Densities of states near the Fermi level of crystals of space group P4/mmm

The densities of states near the Fermi level of 6 crystals of space group P4/mmm were calculated with PBEsol, using FLEUR, and are given in the table. The input structures are PBE relaxed structures. Mean atomic mass is taken from the formula alone.

| crystal | DOS within 0.2 eV of the Fermi level (states/eV per atom) | mean atomic mass (u) |
|---|---|---|
| LiInSe | 0.36 | 66.91 |
| TiTaAl2 | 0.69 | 70.70 |
| Sc2AlGaSb4 | 0.51 | 84.21 |
| TiTaMo6 | 0.58 | 100.56 |
| ZnCdPt2 | 0.24 | 141.99 |
| Pt5PbSb | 0.69 | 186.34 |

Density of states near the Fermi level and mean atomic mass are not clearly related here.